### Band gap and volume per atom in a set of crystals of space group Immm that contain oxygen

The table below lists the band gap and volume per atom of 7 crystals of space group Immm that contain oxygen, calculated with PBEsol in VASP.

| crystal | band gap (eV) | volume per atom (Å³) |
|---|---|---|
| MoPb3O8 | 0.00 | 14.12 |
| Ir3RuO8 | 0.00 | 10.53 |
| MoSn3O8 | 0.00 | 12.08 |
| Mg2CdO3 | 1.69 | 10.73 |
| TaNbO5 | 1.79 | 13.77 |
| NaO | 1.89 | 13.12 |
| Sc2TaNbO8 | 2.24 | 11.80 |

Of all crystals listed, MoPb3O8 shows the largest volume per atom (14.12 Å³). At the other end of the range stands Ir3RuO8, with 10.53 Å³. Knowledge of the band gap of a crystal in this table gives little indication of its volume per atom.